# Maximum gap near the Fermi level, maximum atomic spin moment and defect formation energy of point defects in crystals that contain chromium

The table below lists maximum gap near the Fermi level, maximum atomic spin moment and defect formation energy for 10 point defects in crystals that contain chromium. All values are calculated, using PBE in Quantum ESPRESSO 7.5.

```
crystal     crystal structure                                               defect  max. gap near the Fermi level (eV)  max. spin moment of an atom (μB)  defect formation energy (eV)
La2CrAlO6                 R-3                         Cr vacancy, cell of 39 atoms                                 1.1                              1.67                           5.0
MgCr2O4              I4_1/amd                         Mg vacancy, cell of 27 atoms                                 1.5                              2.22                           5.1
LiCrO2                   C2/m                          O vacancy, cell of 31 atoms                                 1.2                              2.38                           4.6
CrInH2O4                   Pm                     H interstitial, cell of 33 atoms                                 1.2                              2.64                           1.6
KCrS2                    R-3m                     S interstitial, cell of 29 atoms                                 1.2                              2.67                           1.7
Cr4AlCuS8               F-43m  S vacancy (next to 1 Al and 3 Cr), cell of 27 atoms                                 0.3                              2.76                           3.4
LiCrSeS                   R3m                          S vacancy, cell of 27 atoms                                 0.4                              3.07                           3.0
NaCrSeS                   R3m                          S vacancy, cell of 27 atoms                                 0.5                              3.08                           3.1
Cs2CrAgCl6              P-3m1                         Cl vacancy, cell of 29 atoms                                 0.6                              3.31                           2.1
LiCrAsBr                 P3m1                  Cr-on-Li antisite, cell of 36 atoms                                 0.3                              3.47                           2.2
```

Of all these crystals, the Cr-on-Li antisite in LiCrAsBr has the largest maximum atomic spin moment and the Cr vacancy in La2CrAlO6 the smallest. The values are 3.47 μB and 1.67 μB. Crystals with a larger maximum atomic spin moment mostly have a smaller maximum gap near the Fermi level. It's a tendency, not a rule. The S vacancy in Cr4AlCuS8 and the Cl vacancy in Cs2CrAgCl6 are a counterexample. With 3.31 μB against 2.76 μB, the Cl vacancy in Cs2CrAgCl6 has the larger maximum atomic spin moment. But its maximum gap near the Fermi level is larger: 0.6 eV, against 0.3 eV for the S vacancy in Cr4AlCuS8. I split the table. The 4 crystals that contain oxygen average 2.23 μB in maximum atomic spin moment. The remaining ones average 3.06 μB. For the defects: they are neutral, and atoms go to or come from the pure elements.